**Crystals that contain boron: band gap, effective electron mass, effective hole mass and volume per atom**

Calculations with PBE+D3(BJ) in CP2K 2026.2 were performed for 11 crystals that contain boron, and the resulting band gap, effective electron mass, effective hole mass and volume per atom are collected in the table below.

```
crystal          band gap (eV)  electron mass (mₑ)  hole mass (mₑ)  volume per atom (Å³)
AlBAs2 (P-4m2)           0.699                 0.2           0.223                 18.07
B2PN (P-4m2)             0.536                 0.3           0.276                  8.60
AlB3P4 (P-6m2)           0.405                 0.3           0.552                 17.40
AlB3As4 (P-6m2)          0.333                 0.3           0.478                 19.84
BP (R-3m)                0.826                 0.4           0.269                 11.50
B2Te5 (I4/m)             0.836                 0.4           0.328                 26.04
AlBP2 (P-4m2)            0.666                 0.4           0.321                 15.58
InB5Sb3N3 (C2)           0.481                 0.5           0.218                 18.82
AlB5P3N3 (C2)            1.234                 0.5           0.553                 14.50
AlB5As3N3 (C2)           0.994                 0.5           0.474                 15.81
B4PN3 (Pmm2)             1.298                 0.6           0.451                 10.40
```

As a rule, the crystals with the larger band gap are also those with the larger effective electron mass. AlBAs2 and InB5Sb3N3 run against this tendency. Although AlBAs2 has the larger band gap (0.699 eV, compared with 0.481 eV for InB5Sb3N3), its effective electron mass of 0.2 mₑ is smaller than the 0.5 mₑ of InB5Sb3N3. Of the crystals listed, B4PN3 has the largest band gap, at 1.298 eV, and AlB3As4 the smallest, at 0.333 eV.